**Computed defect formation energy and maximum shift of a host atom in sodium vacancies**

The values in this table were calculated, not taken from elsewhere: defect formation energy and maximum shift of a host atom for 8 sodium vacancies, from SevenNet-0 runs in SevenNet.

| crystal | crystal structure | defect | defect formation energy (eV) | max. shift of a host atom (Å) |
|---|---|---|---|---|
| Na4LiF5 | R-3m | Na vacancy (site 1 of 2), cell of 29 atoms | 5.25 | 0.17 |
| Na6BrCl5 | Cmmm | Na vacancy (site 3 of 4), cell of 23 atoms | 3.49 | 0.19 |
| Na5ReO6 | C2/m | Na vacancy (site 1 of 3), cell of 35 atoms | 2.61 | 0.40 |
| Na3InP2O8 | C2/m | Na vacancy (6-fold site), cell of 41 atoms | 3.95 | 0.27 |
| NaAlSi | P4/nmm | Na vacancy, cell of 23 atoms | 0.75 | 0.14 |
| NaS2 | I-42d | Na vacancy (6-fold site), cell of 23 atoms | 1.92 | 0.43 |
| NaAlO2 | R-3m | Na vacancy, +1.2% biaxial strain in the (0001) plane, cell of 27 atoms | 2.73 | 0.10 |
| NaLaSeO | R3m | Na vacancy, cell of 27 atoms | 1.93 | 0.13 |

Across these crystals, knowing the defect formation energy told little about the maximum shift of a host atom. Of all the crystals in the table, the Na vacancy in NaS2 came out with the largest maximum shift of a host atom, 0.43 Å, while the Na vacancy in NaAlO2 came out with the smallest maximum shift of a host atom, 0.10 Å.

The energies refer to neutral defects, with the pure elements as the source and sink of atoms.